## Distance to the site's neighbours and change in volume per atom of point defects in crystals that contain aluminium

We calculated the distance to the site's neighbours and change in volume per atom of 14 point defects in crystals that contain aluminium with r2SCAN, using the unnamed code. The results are collected in the table.

| crystal | crystal structure | defect | mean distance to neighbours (Å) | change in volume (%) |
|---|---|---|---|---|
| Al4SbAs2P | P-42m | Te-doped, cell of 32 atoms | 2.7258 | 2.1 |
| Al2CoCu | Cmmm | Au-doped, cell of 36 atoms | 2.5412 | 1.7 |
| Al3Ni2 | P-3m1 | Sn-doped, cell of 30 atoms | 2.7415 | 1.6 |
| AlGa3As2P2 | Cm | Cd-doped, cell of 32 atoms | 2.5386 | 1.2 |
| AlGaInP3 | P3m1 | Mg-doped, cell of 24 atoms | 2.4963 | 1.1 |
| AlAgTe2 | I-42d | Hg-doped, cell of 32 atoms | 2.8142 | 1.0 |
| AlGa7Pt4 | P-43m | Cd-doped, cell of 48 atoms | 2.7283 | 0.8 |
| Al6Sb3AsP2 | Pmm2 | Cd-doped, cell of 48 atoms | 2.7496 | 0.5 |
| Al4C3 | R-3m | Fe-doped, cell of 49 atoms | 1.9260 | 0.1 |
| TiAl2W3C2 | P3m1 | Mo-doped, cell of 32 atoms | 2.1362 | 0.0 |
| AlNi | R-3m | Co-doped, cell of 32 atoms | 2.5842 | −0.1 |
| TiAlCu2 | Heusler | 12.5% V | 2.6032 | −0.3 |
| ScAl2 | cubic Laves | 25% Hf | 3.1417 | −1.5 |
| Y2ScAlN4 | R3m | 8.33% Ti | 2.1998 | −2.0 |

The change in volume per atom was largest for Te-doped Al4SbAs2P (2.1 %) and smallest for Y2ScAlN4 with 8.33% Ti (−2.0 %). We found no clear connection between the change in volume per atom and the distance to the site's neighbours of these crystals. The 4 crystals that contain phosphorus had a mean change in volume per atom of 1.2 %, the others one of 0.1 %.